Calculations with LDA in VASP provide the density, mean nearest-neighbour distance and Fermi velocity of the 7 crystals of space group I4/mmm that contain palladium gathered in the table below. Of the quantities in the table, only the mean atomic mass is not a calculated result, being given by the formula of each crystal.

```
crystal  mean atomic mass (u)  density (g/cm³)  mean nearest-neighbour distance (Å)  mean Fermi velocity (×10⁵ m/s)
Ti2Pd                    67.4              7.4                                 2.68                           4.150
AlCuPd2                  75.8              9.6                                 2.59                          10.207
Cu3Pd                    74.3             10.4                                 2.55                           8.018
CuPd3                    95.7             11.8                                 2.66                           2.461
PdBi2                   174.8             12.3                                 2.93                           8.951
Pd3Pt                   128.6             14.9                                 2.72                           2.789
Au3Pd                   174.3             18.1                                 2.82                           9.354
```

Among these crystals the mean nearest-neighbour distance is largest for PdBi2, at 2.93 Å, and smallest for Cu3Pd, at 2.55 Å. The mean nearest-neighbour distance and the mean atomic mass tend to go together: where the mean nearest-neighbour distance is larger, the mean atomic mass is mostly higher as well. A departure from this tendency is seen for Ti2Pd and AlCuPd2. Of the two, Ti2Pd has the larger mean nearest-neighbour distance, 2.68 Å compared with 2.59 Å, whereas its mean atomic mass, 67.4 u, is lower than the 75.8 u of AlCuPd2. Because LDA usually underestimates volumes slightly, the densities obtained with it are generally a little too high.